**Table: elastic constant C44, shear modulus and density of crystals of space group R3m that contain nitrogen**

For 13 crystals of space group R3m that contain nitrogen, the table lists elastic constant C44, shear modulus and density. These are calculated values, obtained with PET-MAD-S 1.6 in UPET 0.3.1.

| crystal | C44 (GPa) | shear modulus (GPa) | density (g/cm³) |
|---|---|---|---|
| Hf4TiC2N3 | 181 | 159.2 | 11.858 |
| ZrTaNb2N4 | 150 | 99.2 | 9.559 |
| HfNb2V2N5 | 149 | 101.7 | 8.746 |
| CdGeN2 | 45 | 51.6 | 6.517 |
| InBSbN | 12 | 35.4 | 6.250 |
| ZrGe2N4 | 89 | 85.7 | 6.157 |
| In7P3N4 | 33 | 40.5 | 5.798 |
| Al2GaIn2N5 | 68 | 83.7 | 5.569 |
| MgSnN2 | 53 | 64.2 | 5.032 |
| YScAl2N4 | 144 | 138.8 | 4.790 |
| ScTiCN | 172 | 173.7 | 4.552 |
| B5P2N3 | 196 | 187.7 | 3.239 |
| Al5P3N2 | 56 | 59.4 | 2.644 |

Of all the crystals here, B5P2N3 has the highest elastic constant C44 (196 GPa) and InBSbN the lowest (12 GPa). The table suggests that the elastic constant C44 tends to be higher in crystals whose shear modulus is higher, at least as a rule.

YScAl2N4 has a higher shear modulus than ZrTaNb2N4 (138.8 GPa against 99.2 GPa), but its elastic constant C44, 144 GPa, is lower than that of ZrTaNb2N4, 150 GPa. If you take the 3 crystals that contain indium, their mean elastic constant C44 comes to 38 GPa, against 124 GPa for the remainder.